The table below gives the formation energy, degree of spin polarisation near the Fermi level and Fermi velocity for 8 crystals of four elements. All values were obtained from vdW-DF-cx calculations carried out in SIESTA 5.4.2.

```
crystal	formation energy (eV/atom)	degree of spin polarisation (%)	mean Fermi velocity (×10⁵ m/s)
MnNiPdPt (Pmmm)	-0.1867	1.98	3.2
FeNiPdPt (Pmmm)	-0.1170	55.28	3.1
FeCoNiPd (Pmmm)	-0.0020	60.43	3.5
CoNiPdPt (Pmmm)	0.0089	70.30	2.7
FeCoPdRh (Pmmm)	0.0355	24.55	3.1
FeCoCuPd (Pmmm)	0.0716	63.96	3.0
MnFeCoPd (Pmmm)	0.0920	55.59	3.1
TiSiSnC (Pmm2)	0.4520	5.63	2.4
```

Values of the degree of spin polarisation near the Fermi level span the interval between 1.98 %, found for MnNiPdPt, and 70.30 %, found for CoNiPdPt. The degree of spin polarisation near the Fermi level and the Fermi velocity vary largely independently of one another in the present data. Averaged over the 5 crystals that contain cobalt, the degree of spin polarisation near the Fermi level is 54.97 %, against 20.96 % for the others.